# Films that contain selenium compared by electron affinity, ionisation energy and minimum direct gap

Calculations with PBE, run in PySCF, provide the electron affinity, ionisation energy and minimum direct gap of the 8 films that contain selenium in the table below. Before these calculations, the crystal structures were relaxed with PBEsol.

| crystal | crystal structure | film | electron affinity (eV) | ionisation energy (eV) | minimum direct gap (eV) |
|---|---|---|---|---|---|
| Ag2Se(010) | Cmcm | 7.8 Å | 4.0 | 5.14 | 1.224 |
| SnPbSe2(11-20) | R-3m | 8.5 Å | 3.7 | 4.51 | 0.857 |
| Sn3Te2Se(10-10) | P-3m1 | 7.6 Å | 4.1 | 4.46 | 0.494 |
| ZnCdHgSe3(11-20) | P3m1 | 4.2 Å | 3.9 | 5.67 | 1.807 |
| Pb3TeSe2(110) | I4/mmm | 6.2 Å | 3.3 | 4.33 | 1.009 |
| Zn3TeSe2(10-10) | – | 10 Å, Te at the surface | 3.5 | 4.75 | 1.220 |
| SnPbTeSe(11-20) | R3m | 6.6 Å | 4.0 | 4.39 | 0.583 |
| Cd3Te2Se(10-10) | – | 12 Å, Se at the surface | 4.2 | 5.45 | 1.287 |

The lowest ionisation energy belongs to Pb3TeSe2(110) (4.33 eV), the highest ionisation energy to ZnCdHgSe3(11-20) (5.67 eV). When we move to crystals whose minimum direct gap is larger, the ionisation energy mostly becomes higher too.

Compare Pb3TeSe2(110) with Sn3Te2Se(10-10): the minimum direct gap is 1.009 eV for Pb3TeSe2(110) and 0.494 eV for Sn3Te2Se(10-10), while the ionisation energy is 4.33 eV and 4.46 eV. So the crystal with the larger minimum direct gap here has the lower ionisation energy. Crystals that contain lead, 3 in this table, reach a mean ionisation energy of 4.41 eV, while the others average 5.09 eV.